The following table holds calculated minimum optical phonon frequency, minimum direct gap and lattice parameter a for 7 crystals of space group R-3m that contain nitrogen. The calculations used LDA and were run in VASP 6.6.1.

| crystal | min. optical phonon at Γ (cm⁻¹) | minimum direct gap (eV) | a (Å) |
|---|---|---|---|
| Ba2NCl | 68.50 | 0.73 | 3.9985 |
| ZnGeN2 | 97.65 | 1.05 | 2.9341 |
| Sc4InN5 | 104.20 | 1.26 | 3.1727 |
| Sr2NCl | 113.71 | 1.63 | 3.8069 |
| ScInN2 | 137.50 | 2.75 | 3.2272 |
| ScGaN2 | 140.50 | 2.79 | 3.0835 |
| InAlN2 | 188.38 | 2.34 | 3.0534 |

The minimum optical phonon frequency ranges from 68.50 cm⁻¹ for Ba2NCl to 188.38 cm⁻¹ for InAlN2. As a tendency, the minimum optical phonon frequency is higher in those crystals whose minimum direct gap is larger. ScInN2 and InAlN2 depart from this pattern. The minimum direct gap is larger for ScInN2 (2.75 eV) than for InAlN2 (2.34 eV), yet the minimum optical phonon frequency of ScInN2, at 137.50 cm⁻¹, is lower than the 188.38 cm⁻¹ found for InAlN2. A mean minimum optical phonon frequency of 143.36 cm⁻¹ is found for the 3 crystals that contain indium, compared with 105.09 cm⁻¹ for the rest.